The density of states near the Fermi level and maximum atomic spin moment of the 10 films that contain cobalt in the following table are calculated values, obtained with WC as implemented in SIESTA. Each structure entered these calculations after a prior relaxation with PBEsol.

```
crystal        crystal structure    film  DOS within 0.2 eV of the Fermi level (states/eV per atom)  max. spin moment of an atom (μB)
BaCo2As2(101)             I4/mmm   7.4 Å                                                        0.6                              0.00
VAlCo2(110)              Heusler   4.0 Å                                                        1.2                              0.01
LaCo2As2(101)             I4/mmm  11.2 Å                                                        0.6                              0.77
Co3Mo(0001)             P6_3/mmc   6.0 Å                                                        1.0                              0.78
GaCo3(0001)             P6_3/mmc   8.1 Å                                                        1.2                              1.57
CoCu4(100)                  C2/m   7.3 Å                                                        0.9                              1.58
CoAg(11-20)              WC type   5.3 Å                                                        1.1                              1.82
CoCu(11-20)              WC type   3.7 Å                                                        1.1                              1.95
AlFeCo2(110)             Heusler   4.0 Å                                                        1.0                              2.68
Fe2CoPt(001)                Cmcm   8.1 Å                                                        0.8                              3.12
```

The maximum atomic spin moment is largest for Fe2CoPt(001), at 3.12 μB, and smallest for BaCo2As2(101), at 0.00 μB. No evident connection between the density of states near the Fermi level and the maximum atomic spin moment emerges from these data.